# Calculated mean nearest-neighbour distance and surface energy for films that contain oxygen

Values of mean nearest-neighbour distance and surface energy for 6 films that contain oxygen follow. They were calculated with rigid-ion Morse in LAMMPS 22 Jul 2025.

```
crystal,crystal structure,film,mean nearest-neighbour distance (Å),surface energy (J/m²)
ZrO2(010),Pca2_1,15.2 Å,2.11,2.89
GeO2(100),rutile,8.9 Å,1.82,2.10
GeSnO4(100),P-42_1m,9.2 Å,1.84,2.04
Mg2ZnO3(001),Immm,13.5 Å,2.07,1.99
TiSiO4(010),Cmmm,12.7 Å,1.80,1.69
ZrSiO4(100),I-4m2,3.8 Å,1.76,1.64
```

A larger mean nearest-neighbour distance tends to go with a higher surface energy, with some exceptions. The trend does not hold for Mg2ZnO3(001) and GeO2(100). Mg2ZnO3(001) has the larger mean nearest-neighbour distance, 2.07 Å against 1.82 Å, but its surface energy is lower, 1.99 J/m² against 2.10 J/m². At 2.11 Å, the mean nearest-neighbour distance of ZrO2(010) is the largest mean nearest-neighbour distance in the table. At 1.76 Å, that of ZrSiO4(100) is the smallest mean nearest-neighbour distance.